### Calculated volume per atom and band gap for crystals that contain lead

For 10 crystals that contain lead, the table gives the volume per atom and band gap as calculated with r2SCAN. The calculations were run in VASP. The mean atomic mass needs no calculation of this kind, since it follows from the formula of each crystal.

| crystal | structure | mean atomic mass (u) | volume per atom (Å³) | band gap (eV) |
|---|---|---|---|---|
| PbO | wurtzite | 111.60 | 21.47 | 2.04 |
| PbS2 | fluorite | 90.44 | 25.41 | 0.00 |
| GePbSe2 | R-3m | 109.44 | 25.73 | 0.32 |
| PbS | rock salt | 119.63 | 26.65 | 0.70 |
| PbSe2 | fluorite | 121.71 | 29.48 | 0.00 |
| Pb3Cl | P4/mmm | 164.26 | 30.59 | 0.00 |
| PbS | wurtzite | 119.63 | 32.42 | 1.73 |
| PbSe | wurtzite | 143.09 | 36.02 | 1.48 |
| PbTe2 | fluorite | 154.13 | 36.48 | 0.00 |
| PbTe | zinc blende | 167.40 | 48.29 | 0.91 |

Knowing the band gap of one of these crystals doesn't tell you much about its mean atomic mass.